### Electron affinity, ionisation energy and minimum direct gap, films with (11-20) faces

Electron affinity, ionisation energy and minimum direct gap of 9 films with (11-20) faces, from PBE calculations in SIESTA. Prior structure relaxation: PBEsol.

```
crystal           crystal structure   film  electron affinity (eV)  ionisation energy (eV)  minimum direct gap (eV)
GaInBi2(11-20)                 P3m1  9.2 Å                    3.55                    4.13                     0.57
MgZn2CdS4(11-20)               P3m1  9.8 Å                    3.46                    6.17                     2.71
Sc2AlGaN4(11-20)               P3m1  8.3 Å                    1.95                    4.17                     2.21
MgZnHgTe3(11-20)               P3m1  9.0 Å                    3.48                    5.26                     1.78
GaInAs2(11-20)                 P3m1  6.2 Å                    4.24                    5.11                     1.30
AlWN2(11-20)                   P3m1  5.9 Å                    3.36                    3.72                     0.42
CuScO2(11-20)              P6_3/mmc  6.4 Å                    1.80                    4.21                     2.41
InBP2(11-20)                    R3m  5.4 Å                    3.90                    4.11                     0.44
Al2In3P5(11-20)                 R3m  6.1 Å                    4.72                    5.32                     0.67
```

Of all entries, MgZn2CdS4(11-20) has the largest minimum direct gap and AlWN2(11-20) the smallest minimum direct gap, with 2.71 eV and 0.42 eV. Ionisation energy and minimum direct gap tend to rise together in this table. Al2In3P5(11-20) and Sc2AlGaN4(11-20) go against this. Al2In3P5(11-20) has the higher ionisation energy (5.32 eV against 4.17 eV) but a smaller minimum direct gap (0.67 eV against 2.21 eV).